Crystals of space group Cm: minimum direct gap and effective electron mass

This table holds 8 crystals of space group Cm. Each row gives the minimum direct gap and effective electron mass, calculated with LDA in CP2K 2026.2. Before these calculations we relax all structures with rev-vdW-DF2. Keep in mind that calculations of this kind cannot tell us whether every crystal here can be made. Some are only known on paper.

| crystal | minimum direct gap (eV) | electron mass (mₑ) |
|---|---|---|
| AlB5P2N4 | 1.3 | 1.0 |
| GaB5P2N4 | 1.5 | 0.9 |
| AlB4PN4 | 1.3 | 0.5 |
| Mg3GeO4 | 2.4 | 0.4 |
| GePbO2 | 1.4 | 0.4 |
| GeSnO2 | 1.7 | 0.3 |
| GeSn3O4 | 1.6 | 0.3 |
| Ge7SnSe8 | 0.8 | 0.2 |

In this table the minimum direct gap and the effective electron mass show no clear relation. Mg3GeO4 has the largest minimum direct gap in the table, at 2.4 eV. Ge7SnSe8 has the smallest, at 0.8 eV. The mean minimum direct gap is 1.8 eV for the 4 crystals that contain oxygen and 1.2 eV for all others.